## Summary of mean nearest-neighbour distance, formation energy and band gap for crystals of space group I-4 that contain selenium

The table below lists the mean nearest-neighbour distance, formation energy and band gap of 8 crystals of space group I-4 that contain selenium, calculated at the r2SCAN level with VASP.

```
crystal,mean nearest-neighbour distance (Å),formation energy (eV/atom),band gap (eV)
In4SeC2S,2.31,0.0061,0.79
Ga4SeC2S,2.11,-0.2430,1.78
CuAgHgSnSe4,2.50,-0.3132,0.00
Cu2HgSnSe4,2.47,-0.3304,0.00
CdCu2GeSe4,2.44,-0.4064,0.15
InTlCu2Se4,2.48,-0.4322,0.00
Cd5Te4Se,2.75,-0.5972,1.09
Al4SeC2S,2.08,-0.6754,1.87
```

For formation energy, the extremes are In4SeC2S at 0.0061 eV/atom and Al4SeC2S at -0.6754 eV/atom, the former being the highest and the latter the lowest in the table. The formation energy shows no clear dependence on the band gap in these results.